# Calculated maximum zone-centre phonon frequency without LO shift, mean nearest-neighbour distance, minimum optical phonon frequency and bulk modulus for crystals of two elements

This entry collects maximum zone-centre phonon frequency without LO shift, mean nearest-neighbour distance, minimum optical phonon frequency and bulk modulus of 9 crystals of two elements, each obtained with PET-MAD-S 1.6 in UPET 0.3.1.

<table>
<tr><th>crystal</th><th>max. phonon at Γ, no LO shift (cm⁻¹)</th><th>mean nearest-neighbour distance (Å)</th><th>min. optical phonon at Γ (cm⁻¹)</th><th>bulk modulus (GPa)</th></tr>
<tr><td>V4C (Pm-3m)</td><td>736.5</td><td>2.14</td><td>189</td><td>198.3</td></tr>
<tr><td>Mo4C3 (Cmmm)</td><td>706.6</td><td>2.14</td><td>81</td><td>304.0</td></tr>
<tr><td>WO3 (ReO3 type)</td><td>552.5</td><td>1.90</td><td>−253</td><td>219.5</td></tr>
<tr><td>MoSi2 (I4/mmm)</td><td>422.0</td><td>2.57</td><td>272</td><td>187.2</td></tr>
<tr><td>Nb3Al (Fm-3m)</td><td>298.5</td><td>2.83</td><td>131</td><td>141.4</td></tr>
<tr><td>Ti2Ta (P3m1)</td><td>266.8</td><td>2.72</td><td>37</td><td>121.5</td></tr>
<tr><td>TaW7 (P-4m2)</td><td>248.5</td><td>2.61</td><td>106</td><td>232.1</td></tr>
<tr><td>Ca3Al (Fm-3m)</td><td>199.6</td><td>3.43</td><td>123</td><td>28.8</td></tr>
<tr><td>ZrHf5 (P-6m2)</td><td>148.2</td><td>3.14</td><td>38</td><td>82.1</td></tr>
</table>

The bulk modulus of Mo4C3, 304.0 GPa, is the highest bulk modulus listed, while that of Ca3Al, 28.8 GPa, is the lowest bulk modulus. Crystals with a larger mean nearest-neighbour distance mostly have a lower bulk modulus, though not without exception. Compare TaW7 with V4C: the mean nearest-neighbour distance is 2.61 Å against 2.14 Å, while the bulk modulus is 232.1 GPa against 198.3 GPa, so the bulk modulus of TaW7 is higher despite its larger mean nearest-neighbour distance. In the phonon frequencies listed here, a negative value stands for an imaginary frequency. Such a mode shows that the structure is unstable as given.